The table lists density of states near the Fermi level and formation energy for 8 crystals of space group Pnnm that contain germanium, calculated with PBEsol in GPAW. Mean atomic masses are obtained from the formulas, not from the calculations.

| crystal | DOS within 0.2 eV of the Fermi level (states/eV per atom) | formation energy (eV/atom) | mean atomic mass (u) |
|---|---|---|---|
| AuPtGe2 | 0.38 | −0.20 | 134.3 |
| PtGe2 | 0.35 | −0.39 | 113.4 |
| ZnPtGe2 | 0.33 | −0.22 | 101.4 |
| CuPtGe2 | 0.34 | −0.26 | 101.0 |
| CuIrGe2 | 0.36 | −0.18 | 100.3 |
| LiPtGe2 | 0.32 | −0.39 | 86.8 |
| CoCuGe2 | 0.53 | −0.10 | 66.9 |
| NiCuGe2 | 0.38 | −0.15 | 66.9 |

The highest density of states near the Fermi level in the table belongs to CoCuGe2 (0.53 states/eV per atom), the lowest to LiPtGe2 (0.32 states/eV per atom). In general, where the density of states near the Fermi level is higher, the formation energy is higher too. The tendency does not hold for PtGe2 compared with ZnPtGe2. Although the density of states near the Fermi level of PtGe2 is higher (0.35 states/eV per atom against 0.33 states/eV per atom), its formation energy, −0.39 eV/atom, is lower than the −0.22 eV/atom of ZnPtGe2. Averaged over the 5 crystals that contain platinum, the density of states near the Fermi level is 0.34 states/eV per atom. Averaged over the rest, it is 0.42 states/eV per atom.